Table of density of states near the Fermi level, formation energy and mean nearest-neighbour distance for crystals of two elements

Each row holds one of 11 crystals of two elements. The columns give the density of states near the Fermi level, formation energy and mean nearest-neighbour distance, calculated with optB86b-vdW in VASP 6.6.1.

```
crystal               DOS within 0.2 eV of the Fermi level (states/eV per atom)  formation energy (eV/atom)  mean nearest-neighbour distance (Å)
HfC (rock salt)                                                           0.140                      -1.078                                 2.32
NiSi2 (fluorite)                                                          0.300                      -0.336                                 2.35
AlNi (CsCl type)                                                          0.411                      -0.668                                 2.49
V3W5 (Im-3m)                                                              0.541                      -0.091                                 2.68
AlIr7 (Fm-3m)                                                             0.790                      -0.222                                 2.72
Ta3W5 (Im-3m)                                                             0.487                      -0.102                                 2.78
Si2Sn (antifluorite)                                                      0.613                       0.736                                 2.84
ZrTe (Pnma)                                                               0.398                      -0.917                                 2.88
InSb (R-3m)                                                               0.649                       0.012                                 3.05
AlIn (Cmmm)                                                               0.470                       0.197                                 3.08
ZrHf (P-3m1)                                                              0.912                      -0.004                                 3.12
```

Crystals with a higher formation energy mostly have a larger mean nearest-neighbour distance as well. This is a tendency, and exceptions occur. V3W5 and ZrTe go against this tendency. V3W5 has the higher formation energy of the two (-0.091 eV/atom against -0.917 eV/atom). Yet its mean nearest-neighbour distance is smaller (2.68 Å against 2.88 Å). Among these crystals, the mean nearest-neighbour distance is largest for ZrHf (3.12 Å). It is smallest for HfC (2.32 Å).